**Change in volume per atom and density of states near the Fermi level of germanium-doped crystals**

The following table gives calculated values of change in volume per atom and density of states near the Fermi level for 14 germanium-doped crystals. All values were obtained with r2SCAN in VASP 6.6.1.

| crystal | crystal structure | defect | change in volume (%) | DOS within 0.4 eV of the Fermi level (states/eV per atom) |
|---|---|---|---|---|
| Zr6AlSn | Pm-3 | Ge-doped, cell of 32 atoms | −0.494 | 1.16 |
| YAl2 | cubic Laves | Ge-doped, cell of 24 atoms | −0.494 | 0.42 |
| LiAl2Rh | Heusler | Ge-doped, cell of 32 atoms | −0.061 | 0.34 |
| NbMoAs2 | P-3m1 | Ge-doped, cell of 32 atoms | −0.059 | 0.45 |
| AlPt3 | Cu3Au type | Ge-doped, cell of 32 atoms | 0.372 | 0.55 |
| AuSn | NiAs type | Ge-doped, cell of 32 atoms | 0.463 | 0.35 |
| TaSi2 | P6_222 | Ge-doped, cell of 27 atoms | 0.612 | 0.29 |
| YIr2Si2 | I4/mmm | Ge-doped, cell of 25 atoms | 0.657 | 0.29 |
| LaIrSi3 | I4mm | Ge-doped, cell of 25 atoms | 0.671 | 0.29 |
| MgCuSi | P-62m | Ge-doped, cell of 27 atoms | 0.700 | 0.38 |
| NiPdSi | P-62m | Ge-doped, cell of 27 atoms | 0.855 | 0.27 |
| AlB2 | P6/mmm | Ge-doped, cell of 24 atoms | 3.007 | 0.12 |
| HfC | rock salt | Ge-doped, cell of 32 atoms | 3.317 | 0.13 |
| Sr2Sc2As2C | P-6m2 | Ge-doped, cell of 28 atoms | 4.830 | 0.29 |

Crystals with a higher density of states near the Fermi level tend, on the whole, to have a smaller change in volume per atom. Ge-doped MgCuSi departs from this trend. Its density of states near the Fermi level is higher than that of Ge-doped TaSi2 (0.38 states/eV per atom against 0.29 states/eV per atom), yet its change in volume per atom is larger (0.700 % against 0.612 %). Another such case is that of Ge-doped Sr2Sc2As2C and Ge-doped NiPdSi. The density of states near the Fermi level of Ge-doped Sr2Sc2As2C, 0.29 states/eV per atom, is higher than that of Ge-doped NiPdSi, 0.27 states/eV per atom, whereas the change in volume per atom of Ge-doped Sr2Sc2As2C (4.830 %) is larger than that of Ge-doped NiPdSi (0.855 %).